The following table contains the calculated outward shift of the neighbours, maximum shift of a host atom and defect formation energy for 11 point defects in crystals that contain silicon. All values were obtained with PET-MAD-S 1.6 in UPET 0.3.1.

| crystal | crystal structure | defect | mean outward shift of neighbours (Å) | max. shift of a host atom (Å) | defect formation energy (eV) |
|---|---|---|---|---|---|
| Si3GeSn2C4 | Cm | C-on-Si antisite (next to 4 C), cell of 30 atoms | -0.222 | 0.227 | 5.151 |
| ThSi2 | I4_1/amd | Th vacancy, cell of 29 atoms | -0.047 | 0.070 | 3.766 |
| Si5Ge5Pb2 | P3m1 | Ge vacancy (site 3 of 5), cell of 35 atoms | -0.483 | 1.214 | 3.741 |
| Si | Ia-3 | Si vacancy, cell of 31 atoms | -0.385 | 1.122 | 2.333 |
| Ti3TaSi2Ge2 | Pmmm | Ti vacancy (site 1 of 3), cell of 31 atoms | -0.070 | 0.161 | 1.331 |
| Si2Pb3C3 | – | Pb vacancy (next to 3 C), sheet, cell of 31 atoms | -0.029 | 0.329 | 0.785 |
| WSiGe | Cmcm | Ge-on-Si antisite, cell of 36 atoms | 0.022 | 0.029 | 0.621 |
| WMoSi2Ge2 | Cm | W-on-Mo antisite, cell of 36 atoms | 0.003 | 0.008 | 0.565 |
| Si3Ge5 | P-43m | Si-on-Ge antisite (next to 4 Ge), cell of 32 atoms | -0.044 | 0.044 | 0.014 |
| SiGe4 | C2/m | Ge-on-Si antisite, cell of 30 atoms | 0.044 | 0.045 | 0.002 |
| SiGe7 | C2/m | Si-on-Ge antisite (site 5 of 5), cell of 32 atoms | -0.043 | 0.045 | -0.007 |

Among these crystals, the maximum shift of a host atom reached its maximum of 1.214 Å for the Ge vacancy in Si5Ge5Pb2 and its minimum of 0.008 Å for the W-on-Mo antisite in WMoSi2Ge2. On the whole, the maximum shift of a host atom and the outward shift of the neighbours moved in opposite directions: crystals whose maximum shift of a host atom was larger mostly had a smaller outward shift of the neighbours. Compared with the Th vacancy in ThSi2, the Pb vacancy in Si2Pb3C3 had a larger maximum shift of a host atom (0.329 Å against 0.070 Å) but a larger outward shift of the neighbours (-0.029 Å against -0.047 Å), contrary to the trend. Another exception concerned the Ge-on-Si antisite in SiGe4 and the W-on-Mo antisite in WMoSi2Ge2. The maximum shift of a host atom of the Ge-on-Si antisite in SiGe4, 0.045 Å, was larger than the 0.008 Å of the W-on-Mo antisite in WMoSi2Ge2, whereas its outward shift of the neighbours, 0.044 Å, was larger than the 0.003 Å found for the W-on-Mo antisite in WMoSi2Ge2.